Using r2SCAN as implemented in VASP 6.6.1, the elastic constant C44, volume per atom and transverse speed of sound of 12 crystals of two elements were calculated. The results are shown below.

\begin{tabular}{lrrrr}
\hline
crystal & structure & C44 (GPa) & volume per atom (Å³) & transverse speed of sound (km/s) \\
\hline
InI & CsCl type & 5 & 37.47 & 1.141 \\
YMg & CsCl type & 46 & 27.69 & 2.841 \\
AuPb & NiAs type & 23 & 25.55 & 1.113 \\
KH & rock salt & 10 & 22.67 & 2.766 \\
PbO & P4\_2/mmc & 23 & 19.72 & 1.252 \\
TaS & I4\_1md & 104 & 15.36 & 2.971 \\
Ta2Co & I4/mcm & 81 & 15.32 & 2.305 \\
TeO3 & R-3c & 186 & 11.48 & 4.299 \\
Ni3Ge & Cu3Au type & 118 & 11.06 & 3.202 \\
Ni7Cu & Fm-3m & 139 & 10.62 & 3.228 \\
VO & Pm-3m & 126 & 9.88 & 5.433 \\
MnB2 & P6/mmm & 86 & 8.00 & 4.488 \\
\hline
\end{tabular}

The elastic constant C44 is highest for TeO3 and lowest for InI, with values of 186 GPa and 5 GPa. The elastic constant C44 and the transverse speed of sound tend to rise together: a higher elastic constant C44 usually comes with a higher transverse speed of sound. Not every pair follows the pattern. For TeO3 and VO, the elastic constants C44 are 186 GPa and 126 GPa, so TeO3 has the higher elastic constant C44, yet the transverse speeds of sound are 4.299 km/s and 5.433 km/s, and the transverse speed of sound of TeO3 is the lower one.